## Calculated formation energy, mean nearest-neighbour distance and longitudinal speed of sound for crystals that contain indium

Below are the formation energy, mean nearest-neighbour distance and longitudinal speed of sound of 11 crystals that contain indium. All values were calculated with PET-OMat-S using UPET 0.3.1.

| crystal | structure | formation energy (eV/atom) | mean nearest-neighbour distance (Å) | longitudinal speed of sound (km/s) |
|---|---|---|---|---|
| ZrTiInC | P-6m2 | -0.6903 | 2.43 | 5.7 |
| InCuTeS | Cc | -0.3652 | 2.45 | 3.9 |
| Al2InSbAs2 | Imm2 | -0.2791 | 2.57 | 4.6 |
| In4SbAsP2 | P-4m2 | -0.1718 | 2.65 | 4.0 |
| In4SbP3 | Cm | -0.1687 | 2.61 | 4.2 |
| NbIn2Ni9 | P4/mmm | -0.1573 | 2.59 | 5.4 |
| In2CoAu | Cmmm | 0.0002 | 2.76 | 3.6 |
| GaInSb2 | C222 | 0.0158 | 2.95 | 3.2 |
| In2SbP | R-3m | 0.0223 | 2.86 | 3.4 |
| InAuSb2 | R3m | 0.0256 | 2.75 | 2.7 |
| InCu4Bi | F-43m | 0.0929 | 2.74 | 3.5 |

Crystals with a larger mean nearest-neighbour distance mostly have a higher formation energy as well. One exception is GaInSb2: its mean nearest-neighbour distance is larger than that of InCu4Bi (2.95 Å against 2.74 Å), yet its formation energy is lower (0.0158 eV/atom against 0.0929 eV/atom). The mean nearest-neighbour distance of ZrTiInC is 2.43 Å, close to the 2.45 Å of InCuTeS, yet the formation energy is -0.6903 eV/atom against -0.3652 eV/atom. The highest formation energy in the table belongs to InCu4Bi (0.0929 eV/atom), the lowest to ZrTiInC (-0.6903 eV/atom).